### Results for films that contain titanium: mean nearest-neighbour distance and surface energy

The table lists the mean nearest-neighbour distance and surface energy of 15 films that contain titanium. I calculated all values with EAM in LAMMPS.

```
crystal       crystal structure    film  mean nearest-neighbour distance (Å)  surface energy (J/m²)
TiW(100)                   Cmmm   6.3 Å                                2.755                    2.3
TiAl2(100)                 Cmmm   9.8 Å                                2.808                    1.0
Ti2Ag(001)               I4/mmm  12.1 Å                                2.913                    1.7
TiW4(100)                  C2/m   6.4 Å                                2.709                    3.2
TiNi3(0001)            P6_3/mmc  18.7 Å                                2.554                    1.7
Ti2AlCu(001)             P2_1/m  15.0 Å                                2.657                    1.6
TiMo(100)                  Cmmm  14.3 Å                                2.762                    2.0
TiAlCu2(110)               P4mm   6.2 Å                                2.577                    1.4
TiW3(010)                  Cmmm   4.5 Å                                2.726                    2.2
TiMo5(101)               P4/mmm  12.0 Å                                2.708                    2.3
TiW2(100)                  C2/m   7.8 Å                                2.687                    2.2
TiAl2Cu(100)               Imm2   5.5 Å                                2.675                    1.4
TiNiWMo(110)              F-43m   6.6 Å                                2.649                    1.9
ZrTi2(11-20)              P-6m2   7.0 Å                                2.838                    1.3
TiAl(110)                P4/mmm   8.0 Å                                2.804                    1.2
```

Knowing the mean nearest-neighbour distance of a crystal in this set says little about its surface energy. Of the crystals in the table, Ti2Ag(001) has the largest mean nearest-neighbour distance, at 2.913 Å, and TiNi3(0001) has the smallest mean nearest-neighbour distance, at 2.554 Å.